**Point defects in crystals that contain carbon and their defect formation energy and density of states near the Fermi level**

The table below lists defect formation energy and density of states near the Fermi level for 13 point defects in crystals that contain carbon. All values were calculated with r2SCAN in VASP 6.6.1.

| crystal | crystal structure | defect | defect formation energy (eV) | DOS within 0.4 eV of the Fermi level (states/eV per atom) |
|---|---|---|---|---|
| TiTa2C3 | Immm | H interstitial, cell of 31 atoms | 2.0 | 0.275 |
| Ta4C3 | R3m | O interstitial, cell of 29 atoms | -2.6 | 0.318 |
| Si3C | Imm2 | Si vacancy (site 2 of 3), cell of 39 atoms | 1.6 | 0.127 |
| Zr2InC | P6_3/mmc | C vacancy, cell of 31 atoms | 3.5 | 0.371 |
| Hf3Nb2C5 | R-3m | Nb vacancy, cell of 29 atoms | 7.3 | 0.266 |
| Zr4CN3 | C2/m | C-on-N antisite (site 2 of 2), cell of 32 atoms | 2.3 | 0.267 |
| HfTa2C3 | I4/mmm | Hf-on-Ta antisite, cell of 30 atoms | -1.1 | 0.263 |
| NbC | rock salt | Nb vacancy, cell of 31 atoms | 4.7 | 0.335 |
| Zr3CN | R-3 | C interstitial, cell of 31 atoms | -1.7 | 0.487 |
| HfWC | P3m1 | C vacancy, cell of 26 atoms | 2.9 | 0.415 |
| ZrTi2CN2 | I4mm | N-on-C antisite, cell of 30 atoms | -1.6 | 0.325 |
| Nb2CN | P3m1 | H interstitial, cell of 37 atoms | -0.6 | 0.526 |
| Zr3TaC4 | R-3m | Zr vacancy (site 2 of 2), cell of 31 atoms | 9.1 | 0.254 |

There is no clear link between defect formation energy and density of states near the Fermi level among these crystals.